For 9 crystals that contain chromium we calculated the maximum atomic spin moment and formation energy with PBEsol, using VASP 6.6.1, and collected the results in the table below. Keep in mind that the mean atomic mass is fixed by the formula alone and is not a calculated result.

```
crystal,max. spin moment of an atom (μB),mean atomic mass (u),formation energy (eV/atom)
TaCrO4 (Pmn2_1),2.8,49.5,-2.3808
CrFeB2 (Pmc2_1),1.4,32.4,-0.4728
CrNi3 (P-6m2),0.3,57.0,0.0410
K3CrF6 (Fm-3m),2.8,28.3,-2.7908
CrAu7 (Fm-3m),3.7,178.8,0.0550
TaNbCr4C6 (Pmmm),1.4,46.2,-0.0894
CrMo3N4 (P-3m1),1.1,49.5,-0.6462
Cr2AlGaO6 (R3),2.8,29.7,-2.2442
Sr2CrSnO6 (Fm-3m),1.9,44.2,-2.3737
```

As a rule, the formation energy is higher where the mean atomic mass is higher. This is a tendency, not a strict law. Compare TaCrO4 with CrFeB2. Although TaCrO4 has the higher mean atomic mass (49.5 u, against 32.4 u), its formation energy of -2.3808 eV/atom is lower than the -0.4728 eV/atom of CrFeB2. The 3 crystals that contain oxygen have a mean formation energy of -2.3329 eV/atom. The others have a mean of -0.6505 eV/atom.